The change in volume per atom and distance to the site's neighbours of point defects in crystals that contain cadmium

For 10 point defects in crystals that contain cadmium, the change in volume per atom and distance to the site's neighbours were calculated with PBEsol, using VASP 6.6.1. The table collects the results.

```
crystal,crystal structure,defect,change in volume (%),mean distance to neighbours (Å)
MgZn2CdO4,R3m,"In-doped, cell of 32 atoms",0.3,2.091
ZnCdO2,R3m,25% Sn,0.7,2.146
CdHg5SeS5,P3m1,"N-doped, cell of 36 atoms",-2.4,2.196
CdO,wurtzite,"5.56% Ag, −1% biaxial strain in the (0001) plane",-0.1,2.207
Cd6TeSeS4,P3m1,"In-doped, cell of 36 atoms",1.0,2.552
Cd2AsCl,R3m,"12.5% S, +2.4% biaxial strain in the (0001) plane",-0.6,2.606
CsCdBr3,P6_3/mmc,"Sb-doped, cell of 30 atoms",1.9,2.908
Cd2TeSe,R3m,"Br-doped, cell of 28 atoms",2.2,2.923
Li6Tl5Cd,P3m1,4.17% Al,0.4,2.939
SrCd,CsCl type,12.5% In,0.1,3.445
```

The largest distance to the site's neighbours belongs to SrCd with 12.5% In (3.445 Å), the smallest distance to the site's neighbours to In-doped MgZn2CdO4 (2.091 Å). Sorting by change in volume per atom leaves the distance to the site's neighbours without a recognisable pattern. A mean distance to the site's neighbours of 2.148 Å holds for the 3 crystals that contain oxygen, against 2.796 Å for the rest.